### Bulk modulus, elastic constant C44 and longitudinal speed of sound across crystals of space group R3m

For 15 crystals of space group R3m, the bulk modulus, elastic constant C44 and longitudinal speed of sound were calculated with PET-OMAD-S using UPET 0.3.1, and the results are collected below.

| crystal | bulk modulus (GPa) | C44 (GPa) | longitudinal speed of sound (km/s) |
|---|---|---|---|
| B5P3N2 | 202 | 159.86 | 11.374 |
| Y2Sc2GaN5 | 185 | 87.97 | 7.407 |
| B5Sb2P3 | 134 | 82.99 | 7.503 |
| Al2Cu4Pt | 139 | 60.95 | 4.898 |
| LuScPt2Bi2 | 100 | 43.44 | 3.601 |
| Si3Ge | 82 | 42.75 | 6.800 |
| Al7As5P2 | 72 | 32.76 | 6.029 |
| Ga5SbAs2P2 | 65 | 32.18 | 4.756 |
| Si7GeSn2 | 71 | 29.61 | 5.651 |
| Cd2Pb3Te2S3 | 56 | 27.60 | 3.286 |
| ZrSiC2 | 160 | 23.77 | 7.191 |
| Zn3BeCd3Se7 | 57 | 19.62 | 3.998 |
| Zn3Cd2Te3Se2 | 49 | 17.05 | 3.604 |
| BeHg3SeS3 | 59 | 15.54 | 3.323 |
| LiCSN | 16 | 6.02 | 4.421 |

The highest bulk modulus belongs to B5P3N2, and the lowest to LiCSN. The elastic constant C44 mostly rises along with the bulk modulus. ZrSiC2 does not fit this tendency. Its bulk modulus is higher than that of Si3Ge (160 GPa against 82 GPa), yet its elastic constant C44 is lower (23.77 GPa against 42.75 GPa). Averaged over the 3 crystals that contain sulfur, the bulk modulus is 44 GPa. For the rest it is 110 GPa.